This table holds the band gaps of 12 crystals of space group I-42m. The numbers come from r2SCAN calculations run in VASP. Before these calculations, the structures were relaxed with a different method, PBEsol. The mean atomic mass is not a calculated result. It follows from the formula.

```
crystal     mean atomic mass (u)  band gap (eV)
ZrHfNb2O8                  48.63          0.000
CoCu2PbSe4                 88.64          0.000
Al2GaAsN4                  31.83          0.000
NiSi3P4                    33.36          0.456
Na2CdSnTe4                 98.44          0.541
BaAl2SnO6                  40.60          1.315
Na2CdSnSe4                 74.12          1.941
SrTi2PbO6                  48.65          2.242
HfSn3O8                    55.22          2.436
Na2CdSnS4                  50.67          2.511
SrCaTi2O6                  31.94          2.617
Al2GaBN4                   23.82          3.619
```

In this table, band gap and mean atomic mass show no clear relation. Down one group, with all else fixed: Na2CdSnS4 2.511 eV, Na2CdSnSe4 1.941 eV, Na2CdSnTe4 0.541 eV. The band gap decreases at each step.